For 9 point defects in crystals that contain copper, the maximum atomic spin moment, change in volume per atom and distance to the site's neighbours were calculated with r2SCAN, using the unnamed code, and the results are collected in the following table.

```
crystal      crystal structure                      defect  max. spin moment of an atom (μB)  change in volume (%)  mean distance to neighbours (Å)
CdCuAgSiTe4                I-4  Bi-doped, cell of 40 atoms                               0.1                   2.5                            2.952
Al3Cu2PtIr2               Cmm2  Fe-doped, cell of 32 atoms                               3.1                  −0.2                            2.661
Cu2AgPS4                Pmn2_1  Br-doped, cell of 32 atoms                               0.2                   2.8                            2.647
Cu2ZnSnSe4                 I-4                      20% Cr                               2.9                  −1.5                            2.410
Cu2SiS3                 Cmc2_1  Zn-doped, cell of 36 atoms                               0.2                   1.1                            2.338
CuCSN                      R3m                    6.25% Cd                               0.2                   3.5                            2.305
Cu3N                 ReO3 type                    11.1% Si                               0.1                   3.7                            2.215
BaCu3O4                   Cmmm  Ag-doped, cell of 32 atoms                               0.6                   1.3                            2.087
Al2CuO4                 spinel  Ge-doped, cell of 28 atoms                               0.6                   2.1                            1.906
```

The change in volume per atom ranges from −1.5 % for Cu2ZnSnSe4 with 20% Cr to 3.7 % for Cu3N with 11.1% Si. The change in volume per atom and the maximum atomic spin moment are seen to move in opposite directions in most cases, so that crystals with a larger change in volume per atom tend to show a smaller maximum atomic spin moment. The trend does not hold for CuCSN with 6.25% Cd and Bi-doped CdCuAgSiTe4: although CuCSN with 6.25% Cd has the larger change in volume per atom of the two (3.5 % against 2.5 %), its maximum atomic spin moment of 0.2 μB is larger than the 0.1 μB of Bi-doped CdCuAgSiTe4.